Below are the density and mean nearest-neighbour distance of 9 crystals of space group C2/m that contain germanium. They were calculated, not measured. The method was MACE-MPA-0, and the program was MACE. The mean atomic mass is not a result of the calculations. It follows from the formula.

| crystal | density (g/cm³) | mean nearest-neighbour distance (Å) | mean atomic mass (u) |
|---|---|---|---|
| Si2Ge | 3.348 | 2.380 | 43 |
| Ge | 4.891 | 2.479 | 73 |
| Zr2Si3GeN8 | 5.010 | 1.888 | 32 |
| Ge7TeSe6 | 5.659 | 2.827 | 79 |
| Ni5Si3Ge2 | 6.695 | 2.343 | 52 |
| Pd5Si3Ge2 | 7.869 | 2.463 | 76 |
| Ni4SiGe | 8.121 | 2.353 | 56 |
| Pt5Si3Ge2 | 12.145 | 2.449 | 120 |
| Pt6SiGe3 | 14.633 | 2.563 | 142 |

No crystal in the table exceeds the mean nearest-neighbour distance of Ge7TeSe6, which is 2.827 Å. None falls below that of Zr2Si3GeN8, which is 1.888 Å. Crystals with a larger mean nearest-neighbour distance mostly have a higher mean atomic mass as well. Compare Ge with Pt5Si3Ge2. Ge has the larger mean nearest-neighbour distance of the two, 2.479 Å against 2.449 Å. Its mean atomic mass is still lower, 73 u against 120 u. This pair is an exception. Compare Ge with Pt5Si3Ge2. Their mean nearest-neighbour distances nearly match, 2.479 Å against 2.449 Å. Their mean atomic masses, 73 u and 120 u, are clearly apart.